This table records the calculated maximum gap near the Fermi level and substitution energy for 9 indium-doped crystals. All calculations were done with PBE in ABINIT.

```json
[
  {"crystal": "Zn2HgS3", "crystal structure": "P6_3mc", "defect": "In-doped, cell of 36 atoms", "max. gap near the Fermi level (eV)": 0.345, "substitution energy (eV)": -0.21},
  {"crystal": "CdTe", "crystal structure": "zinc blende", "defect": "In-doped, cell of 32 atoms", "max. gap near the Fermi level (eV)": 0.463, "substitution energy (eV)": 0.89},
  {"crystal": "Si4SnC5", "crystal structure": "P3m1", "defect": "In-doped, cell of 40 atoms", "max. gap near the Fermi level (eV)": 0.869, "substitution energy (eV)": 0.61},
  {"crystal": "GeSiC2", "crystal structure": "P-4m2", "defect": "In-doped, cell of 32 atoms", "max. gap near the Fermi level (eV)": 1.376, "substitution energy (eV)": 2.70},
  {"crystal": "Ga2CdO4", "crystal structure": "spinel", "defect": "In-doped, cell of 28 atoms", "max. gap near the Fermi level (eV)": 1.420, "substitution energy (eV)": 0.83},
  {"crystal": "SiC", "crystal structure": "P6_3mc", "defect": "In-doped, cell of 48 atoms", "max. gap near the Fermi level (eV)": 1.553, "substitution energy (eV)": 4.39},
  {"crystal": "Mg2ZnO3", "crystal structure": "Immm", "defect": "In-doped, cell of 30 atoms", "max. gap near the Fermi level (eV)": 2.238, "substitution energy (eV)": 2.14},
  {"crystal": "Ba2ZrSnO6", "crystal structure": "P4/mmm", "defect": "In-doped, cell of 40 atoms", "max. gap near the Fermi level (eV)": 2.394, "substitution energy (eV)": 1.96},
  {"crystal": "LiSi2N3", "crystal structure": "Cmc2_1", "defect": "In-doped, cell of 36 atoms", "max. gap near the Fermi level (eV)": 4.223, "substitution energy (eV)": 5.87}
]
```

- A larger maximum gap near the Fermi level tended to go with a higher substitution energy in this set.
- Against this tendency, In-doped Ba2ZrSnO6 had a larger maximum gap near the Fermi level than In-doped GeSiC2 (2.394 eV against 1.376 eV) but a substitution energy that was lower (1.96 eV against 2.70 eV).
- Among the crystals in the table, 4 contain silicon. Their mean substitution energy came to 3.39 eV, while the remaining crystals averaged 1.12 eV.
- The highest substitution energy in the table was found for In-doped LiSi2N3 (5.87 eV), the lowest substitution energy for In-doped Zn2HgS3 (−0.21 eV).

We considered neutral defects only, and their energies assumed that atoms were exchanged with the pure elements.